With PBEsol in the unnamed code, the density, volume per atom and formation energy were calculated for 19 crystals that contain antimony. The results are listed in the table. No calculation gives the mean atomic mass. It is read from the formula.

| crystal | structure | density (g/cm³) | volume per atom (Å³) | mean atomic mass (u) | formation energy (eV/atom) |
|---|---|---|---|---|---|
| In6Sb3AsP2 | Pmm2 | 5.446 | 30.266 | 99 | -0.1012 |
| NbSbO4 | Pnna | 5.671 | 13.600 | 46 | -2.1733 |
| Mg2BiSb3O12 | Cmm2 | 6.433 | 11.686 | 45 | -1.6817 |
| Mo2SbAs | P-6m2 | 9.257 | 17.427 | 97 | -0.0261 |
| LaAl2SbO6 | P4/mmm | 6.480 | 10.522 | 41 | -2.6693 |
| In2B3Sb5 | R3m | 6.254 | 23.122 | 87 | 0.3874 |
| Al4Sb3As | R3m | 4.130 | 27.549 | 69 | -0.1720 |
| Y2BiSb3Br2O8 | I4mm | 6.686 | 16.141 | 65 | -2.0843 |
| Li2NbSbO6 | P4/m | 4.806 | 11.212 | 32 | -2.0542 |
| Ni2SbBr | P-4m2 | 6.682 | 19.822 | 80 | 0.0731 |
| Al2GaInSbAs3 | P1 | 4.754 | 25.545 | 73 | -0.2600 |
| B2SbAs | Pmm2 | 5.801 | 15.623 | 55 | 0.2195 |
| NaAg3Sb4Se7S | R3m | 6.409 | 22.970 | 89 | -0.2796 |
| AlGa3Sb2As2 | Cmm2 | 5.098 | 25.629 | 79 | -0.2009 |
| Cs2AuSbCl6 | P4/mmm | 4.378 | 30.238 | 80 | -1.2078 |
| GaGeSbTe4 | I-4m2 | 6.456 | 28.460 | 111 | -0.0271 |
| Al3Sb5As4P4 | P1 | 4.750 | 24.328 | 70 | -0.0562 |
| Ba4ScTa2SbO12 | P4/mmm | 7.391 | 14.265 | 63 | -2.8711 |
| Al5Ga2InSb4As4 | P1 | 4.518 | 27.014 | 73 | -0.0538 |

On the whole, the volume per atom is larger in crystals whose mean atomic mass is higher. The trend is not without exceptions. One exception is Mo2SbAs compared with Al4Sb3As: Mo2SbAs has the higher mean atomic mass of the two (97 u against 69 u), yet its volume per atom is smaller (17.427 Å³ against 27.549 Å³). Of these crystals, 6 contain oxygen. Their mean volume per atom is 12.904 Å³. For the others, it is 24.461 Å³.